### Calculated maximum zone-centre phonon frequency without LO shift, bulk modulus and volume per atom for crystals of space group P-3m1

Below are maximum zone-centre phonon frequency without LO shift, bulk modulus and volume per atom of 10 crystals of space group P-3m1. All values come from r2SCAN calculations run in the unnamed plane-wave code.

```
crystal,"max. phonon at Γ, no LO shift (cm⁻¹)",bulk modulus (GPa),volume per atom (Å³)
Cu3Pt2,253,163,15.0
Mg3As2,292,59,21.2
Y2S3,308,72,23.5
NbAl5,373,103,16.6
La2O3,441,122,16.4
Zr2BC,528,193,13.8
LaSc2N3,593,170,13.6
ZrHf2CN2,619,264,12.1
TaNb2C3,656,320,11.2
Sc5InN6,662,209,11.6
```

As a rule, though not without exceptions, a crystal with a higher bulk modulus has a smaller volume per atom. The comparison between Y2S3 and Mg3As2 breaks the pattern. The bulk modulus is 72 GPa for Y2S3 and 59 GPa for Mg3As2, but the volume per atom of Y2S3, 23.5 Å³, is larger than the 21.2 Å³ found for Mg3As2. Of the entries, 3 contain carbon. Their volume per atom averages 12.4 Å³, that of the others 16.8 Å³. The volume per atom ranges from 11.2 Å³ for TaNb2C3 to 23.5 Å³ for Y2S3.